Computed band gaps of crystals of space group P-42m

The band gaps shown here for 9 crystals of space group P-42m were obtained by calculation, with PBE as the method and SIESTA 5.4.2 as the program. The structures used here were not relaxed with the same method. They had been relaxed earlier with PBEsol. The mean atomic mass comes straight from the formula and is not an outcome of the calculations.

| crystal | mean atomic mass (u) | band gap (eV) |
|---|---|---|
| ZrHf3O8 | 62.89 | 4.364 |
| FeCuSe2 | 69.33 | 0.000 |
| ZrHf3Se8 | 104.87 | 0.438 |
| Ga5InAs2N8 | 45.33 | 0.000 |
| Hf2TiGeO8 | 50.46 | 2.877 |
| ZrHf2TiO8 | 52.01 | 3.405 |
| Al2Ga5InN8 | 39.34 | 1.987 |
| Sc2Ga5InN8 | 41.59 | 2.160 |
| Zr3HfO8 | 48.35 | 4.087 |

In this set, the band gap does not follow the mean atomic mass in any recognisable way. If we separate out the 4 crystals that contain oxygen, their mean band gap is 3.683 eV, against 0.917 eV for the rest.

It is usual for PBE to give band gaps that are smaller than those measured. These results say nothing about whether every crystal here can be made, and some of them exist only on paper.